# Computed mean nearest-neighbour distance, formation energy and density for crystals of two elements

The following table gives mean nearest-neighbour distance, formation energy and density for 17 crystals of two elements. The values were obtained from SevenNet-0+D3(BJ) calculations performed with SevenNet.

| crystal | structure | mean nearest-neighbour distance (Å) | formation energy (eV/atom) | density (g/cm³) |
|---|---|---|---|---|
| SiO2 | P4_12_12 | 1.625 | −2.86 | 2.400 |
| BeO | P4_2/mnm | 1.616 | −2.79 | 2.937 |
| SnO2 | R32 | 1.954 | −1.29 | 3.187 |
| SrB6 | Pm-3m | 1.884 | −0.51 | 3.497 |
| TiO2 | C2/m | 1.858 | −3.10 | 3.679 |
| SiO2 | rutile | 1.769 | −2.77 | 4.205 |
| Nb2O5 | P2/m | 1.938 | −2.52 | 4.421 |
| Nb2O5 | Cm | 1.932 | −2.49 | 4.747 |
| GaSe | P-6m2 | 2.459 | −0.58 | 4.979 |
| Ge3N4 | P6_3/m | 1.841 | −0.21 | 5.207 |
| BaO2 | I4/mmm | 1.899 | −2.02 | 5.518 |
| Ga2O3 | C2/m | 1.878 | −1.96 | 5.787 |
| ZrO2 | P4_2/nmc | 2.095 | −3.41 | 5.946 |
| HgCl | I4/mmm | 2.458 | −0.66 | 7.029 |
| Bi2Te3 | R-3m | 3.100 | −0.25 | 7.941 |
| HfO2 | C2/m | 1.994 | −3.57 | 8.015 |
| HfO2 | P2_1/c | 2.076 | −3.67 | 10.237 |

As a rule, though not without exception, the crystals with a larger mean nearest-neighbour distance also show a higher density. The tendency does not hold for SnO2 compared with Ge3N4. Although the mean nearest-neighbour distance of SnO2 is larger, 1.954 Å as opposed to 1.841 Å, its density of 3.187 g/cm³ is lower than the 5.207 g/cm³ of Ge3N4.